The table covers 12 crystals that contain magnesium. Their density, mean nearest-neighbour distance and formation energy were not measured but calculated, using r2SCAN as implemented in VASP. No calculation was needed for the mean atomic mass, which followed from the formula.

| crystal | structure | density (g/cm³) | mean nearest-neighbour distance (Å) | mean atomic mass (u) | formation energy (eV/atom) |
|---|---|---|---|---|---|
| LaMgScO4 | Aem2 | 5.121 | 2.0227 | 39 | −3.41 |
| Mg5Cd | P-62m | 2.988 | 3.1025 | 39 | −0.04 |
| SrMg3 | P6_3/mmc | 2.214 | 3.2797 | 40 | 0.00 |
| MgZnCdS3 | P3m1 | 3.670 | 2.4087 | 50 | −1.12 |
| MgSiAs2 | P3m1 | 3.501 | 2.3755 | 51 | −0.24 |
| LaMg2 | Immm | 3.731 | 3.2275 | 63 | −0.08 |
| Mg2Cd3TeS4 | I-4m2 | 4.103 | 2.5286 | 64 | −1.06 |
| CaMgSnPBr3 | Pmmm | 3.880 | 2.8528 | 65 | −1.25 |
| Mg3Sb2As4 | P-43m | 4.060 | 2.7281 | 68 | −0.21 |
| MgZrNi2Sb2 | R3m | 7.050 | 2.6013 | 79 | −0.68 |
| MgHf4ZnI2N6 | I4/mmm | 9.100 | 2.2784 | 82 | −1.34 |
| Cs3MgBr5 | I4/mcm | 3.750 | 3.0132 | 91 | −2.07 |

Of all entries, SrMg3 had the largest mean nearest-neighbour distance, at 3.2797 Å, and LaMgScO4 the smallest, at 2.0227 Å. Where the formation energy was higher, the mean nearest-neighbour distance was mostly larger too. An example that did not follow was MgSiAs2 against Cs3MgBr5. The formation energy was −0.24 eV/atom for MgSiAs2 and −2.07 eV/atom for Cs3MgBr5, yet the mean nearest-neighbour distance of MgSiAs2 (2.3755 Å) was smaller than that of Cs3MgBr5 (3.0132 Å).